The Fermi velocity, density of states near the Fermi level and lattice parameter a of crystals of space group Pmm2 that contain ruthenium from calculation

For 6 crystals of space group Pmm2 that contain ruthenium, the Fermi velocity, density of states near the Fermi level and lattice parameter a listed in the table are results of calculations carried out with VASP at the LDA level. Unlike the other entries, the mean atomic mass is taken from the formula rather than from the calculations.

| crystal | mean atomic mass (u) | mean Fermi velocity (×10⁵ m/s) | DOS within 0.2 eV of the Fermi level (states/eV per atom) | a (Å) |
|---|---|---|---|---|
| Ru2AsTe | 101 | 3.680 | 0.50 | 3.04 |
| Ru2AsSe | 89 | 3.312 | 0.57 | 2.97 |
| Ru2AsS | 77 | 3.605 | 0.51 | 2.86 |
| RuWN2 | 78 | 3.113 | 0.54 | 2.78 |
| PtRu3 | 125 | 4.060 | 1.00 | 2.70 |
| Zn2PdRu | 85 | 3.692 | 0.71 | 2.65 |

Zn2PdRu has the smallest lattice parameter a in the table, 2.65 Å, whereas that of Ru2AsTe, 3.04 Å, is the largest. On the whole, the lattice parameter a and the density of states near the Fermi level move in opposite directions: where the lattice parameter a is larger, the density of states near the Fermi level is usually lower. A counterexample is provided by Ru2AsSe, whose lattice parameter a is larger than that of Ru2AsS (2.97 Å against 2.86 Å) while its density of states near the Fermi level is higher (0.57 states/eV per atom against 0.51 states/eV per atom). Along the series Ru2AsS 2.86 Å, Ru2AsSe 2.97 Å, Ru2AsTe 3.04 Å, where only one element changes down a group of the periodic table, the lattice parameter a rises at every step.